### Density and volume per atom of crystals that contain sulfur

This page collects the calculated density and volume per atom of 9 crystals that contain sulfur, obtained with PET-OMat-S+D3(BJ) in UPET 0.3.1. Mean atomic masses come from the formulas, not from the calculations.

| crystal | structure | density (g/cm³) | volume per atom (Å³) | mean atomic mass (u) |
|---|---|---|---|---|
| Zn3Cd3Te5S | P3m1 | 5.595 | 29.8 | 100.3 |
| CsTlP2S6 | Imm2 | 3.654 | 26.9 | 59.2 |
| Cd4SeS3 | P-43m | 4.981 | 26.0 | 78.1 |
| Ga2TeS | R3m | 4.827 | 25.7 | 74.8 |
| InPS4 | I222 | 3.025 | 25.1 | 45.7 |
| SnSeS | C2/m | 5.222 | 24.4 | 76.6 |
| BPS4 | I222 | 2.209 | 21.3 | 28.3 |
| Zn7Se3S4 | R3m | 4.694 | 20.8 | 58.8 |
| WTeS | P-6m2 | 9.191 | 20.7 | 114.5 |

Crystals with a higher density mostly have a higher mean atomic mass as well. SnSeS and Cd4SeS3 are an exception. With 5.222 g/cm³ against 4.981 g/cm³, SnSeS has the higher density, yet its mean atomic mass of 76.6 u is lower than the 78.1 u of Cd4SeS3. The lower density of Cd4SeS3 comes from its larger volume per atom: 26.0 Å³, against 24.4 Å³ for SnSeS. This outweighs its heavier atoms. Of the crystals, 3 contain phosphorus. Their mean density is 2.963 g/cm³, against 5.752 g/cm³ for the others. The density ranges from 2.209 g/cm³ for BPS4 to 9.191 g/cm³ for WTeS.